Mean nearest-neighbour distance and band gap in films with (110) faces that contain oxygen

The table lists the mean nearest-neighbour distance and band gap of 10 films with (110) faces that contain oxygen, all calculated with PBE in VASP.

| crystal | crystal structure | film | mean nearest-neighbour distance (Å) | band gap (eV) |
|---|---|---|---|---|
| LiBO2(110) | I-42d | 7.4 Å | 1.554 | 5.4 |
| LaNO4(110) | I4_1/amd | 5.0 Å | 1.564 | 2.9 |
| Si2N2O(110) | Cmc2_1 | 4.7 Å | 1.642 | 3.3 |
| BiVO4(110) | I4_1/amd | 7.8 Å | 1.833 | 2.2 |
| TiSnO4(110) | I4_1md | 4.7 Å | 1.894 | 2.5 |
| ZnO(110) | zinc blende | 8.2 Å | 1.947 | 1.2 |
| Mg7Zn2O9(110) | – | 14 Å, Zn at the surface | 2.089 | 1.2 |
| AgBiO2(110) | Pmc2_1 | 7.0 Å | 2.113 | 1.2 |
| ZnCdO2(110) | P4/mmm | 9.2 Å | 2.198 | 0.0 |
| BaO(110) | rock salt | 6.0 Å | 2.701 | 0.8 |

On the whole, the crystals with the larger mean nearest-neighbour distance have the smaller band gap. Compare Si2N2O(110) and LaNO4(110). The mean nearest-neighbour distance of Si2N2O(110) is larger, 1.642 Å against 1.564 Å, but its band gap is larger: 3.3 eV against 2.9 eV. The mean nearest-neighbour distance is largest for BaO(110) and smallest for LiBO2(110): 2.701 Å against 1.554 Å. A similar mean nearest-neighbour distance does not guarantee a similar band gap: LiBO2(110) and LaNO4(110) give 1.554 Å and 1.564 Å, but 5.4 eV and 2.9 eV.